## Maximum atomic spin moment, mean nearest-neighbour distance and formation energy of crystals that contain europium

This table holds maximum atomic spin moment, mean nearest-neighbour distance and formation energy for 8 crystals that contain europium, each obtained from PBEsol calculations run in the unnamed plane-wave code.

```
crystal,structure,max. spin moment of an atom (μB),mean nearest-neighbour distance (Å),formation energy (eV/atom)
KEuZn5Pd5,Cmm2,6.70,2.6455,-0.44
KEuHfWO6,F-43m,6.73,2.1374,-2.77
EuSi3,Cu3Au type,6.41,2.8950,-0.29
Eu2HgTe2Se,I4/mmm,6.66,3.0104,-1.16
EuZn2AlPt,Imm2,6.65,2.6368,-0.60
KEuHfNbO6,P4_2/mmc,6.72,2.1640,-2.98
EuO,rock salt,6.52,2.4837,-2.94
KEuHfNbO6,P4/nmm,6.67,2.1631,-2.97
```

As a rule, the entries with higher formation energies also show larger mean nearest-neighbour distances. KEuZn5Pd5 and Eu2HgTe2Se go against this: KEuZn5Pd5 has the higher formation energy (-0.44 eV/atom against -1.16 eV/atom), yet its mean nearest-neighbour distance is smaller, 2.6455 Å against 3.0104 Å. The formation energy is highest for EuSi3 at -0.29 eV/atom and lowest for KEuHfNbO6 (P4_2/mmc) at -2.98 eV/atom. 4 entries contain oxygen. Their formation energy averages -2.92 eV/atom, compared with -0.62 eV/atom for the others.